### Calculated density of states near the Fermi level and work function of films that contain yttrium

The table below lists the density of states near the Fermi level and work function of 9 films that contain yttrium. All values were calculated with r2SCAN using VASP 6.6.1. Prior to these calculations, the structures had been relaxed with PBEsol.

```
crystal,crystal structure,film,DOS within 0.2 eV of the Fermi level (states/eV per atom),work function (eV)
CsY(10-10),–,"8 Å, Cs at the surface",1.622,2.27
YPt(100),Pnma,10.4 Å,0.627,2.46
YB2(11-20),–,"10 Å, Y at the surface",0.465,3.02
YCu(110),CsCl type,12.1 Å,0.665,3.25
YAl(110),CsCl type,10.1 Å,0.533,3.26
YB2C2(101),P4/mbm,5.8 Å,0.303,3.42
YAlSi(100),Cmcm,6.0 Å,0.459,3.46
Y5Hf2B14(11-20),–,"12 Å, Hf at the surface",0.432,4.13
YCuAuSi2(100),–,"8 Å, Au at the surface",0.421,4.40
```

The highest density of states near the Fermi level in the table is found for CsY(10-10) (1.622 states/eV per atom), and the lowest density of states near the Fermi level for YB2C2(101) (0.303 states/eV per atom). Crystals with a larger work function tend to have a lower density of states near the Fermi level. Comparison of Y5Hf2B14(11-20) with YB2C2(101) shows a departure from this pattern. The work function of Y5Hf2B14(11-20) is larger (4.13 eV compared with 3.42 eV), whereas its density of states near the Fermi level is higher (0.432 states/eV per atom compared with 0.303 states/eV per atom).